The values in the following table are change in volume per atom, maximum gap near the Fermi level and distance to the site's neighbours for 20 point defects in crystals that contain hafnium, all computed with PBE in VASP 6.6.1.

```
crystal    crystal structure                                                                defect  change in volume (%)  max. gap near the Fermi level (eV)  mean distance to neighbours (Å)
Ca2ZrHfS6                 R3                                            As-doped, cell of 30 atoms                 1.179                               0.464                             2.90
HfSn3S8                 R-3m                                                              12.5% Cl                 3.487                               0.728                             2.82
SrHfCO                   R3m                                             P-doped, cell of 28 atoms                 3.788                               0.700                             2.67
HfNiSi                 I-4m2  Ge-doped, −0.75% biaxial strain in the (001) plane, cell of 24 atoms                 0.280                               0.634                             2.53
HfSiC2                  P3m1                                                               16.7% P                 9.178                               0.423                             2.35
La2Hf2O7               Fd-3m                                             N-doped, cell of 44 atoms                 0.266                               4.102                             2.35
HfSnO4                  Cmmm                                             F-doped, cell of 24 atoms                 2.964                               1.941                             2.27
Sr2ZrHfO6               I4/m                                             F-doped, cell of 30 atoms                 0.977                               3.960                             2.24
HfTiO4                 I-4m2                                             F-doped, cell of 30 atoms                 0.917                               2.720                             2.22
HfGeO4                I4_1/a                                            Nb-doped, cell of 24 atoms                −0.721                               2.755                             2.18
HfO2                  Pca2_1                                                                25% Zr                 0.790                               4.068                             2.18
ZrHf2TiO8                 Pm                                             N-doped, cell of 24 atoms                 0.914                               2.351                             2.13
BaHfFe2O6                 R3                                            Co-doped, cell of 30 atoms                −0.524                               0.238                             2.10
ZrHfO4                 P-4m2                                            Sc-doped, cell of 24 atoms                −0.108                               4.263                             2.10
HfSiO4                  Cmmm                                            Sc-doped, cell of 24 atoms                −0.158                               2.090                             2.09
Li2HfWO6                  R3                                            Nb-doped, cell of 40 atoms                −0.338                               2.724                             2.02
ZrHf3O8                P-4m2                                            Ta-doped, cell of 48 atoms                −0.278                               3.930                             2.01
HfTi3O8                P-4m2                                                              8.33% Nb                 0.815                               2.126                             1.99
Hf2TiVO8                  Pm                                            Nb-doped, cell of 24 atoms                −0.125                               2.554                             1.95
ZrHfSi2O8              I-4m2                                                               16.7% B                −1.580                               4.270                             1.50
```

In most pairs of crystals, the one with the larger change in volume per atom also has the larger distance to the site's neighbours. HfTi3O8 with 8.33% Nb and Nb-doped HfGeO4 go against this tendency. HfTi3O8 with 8.33% Nb has the larger change in volume per atom (0.815 % against −0.721 %), yet its distance to the site's neighbours is smaller (1.99 Å against 2.18 Å).

Comparing HfSiC2 with 16.7% P with As-doped Ca2ZrHfS6 gives one more exception. The distance to the site's neighbours of HfSiC2 with 16.7% P is smaller than that of As-doped Ca2ZrHfS6 (2.35 Å and 2.90 Å), even though HfSiC2 with 16.7% P has the larger change in volume per atom (9.178 % and 1.179 %). Taking the 16 crystals that contain oxygen separately, their mean distance to the site's neighbours comes to 2.12 Å, while the others average 2.65 Å.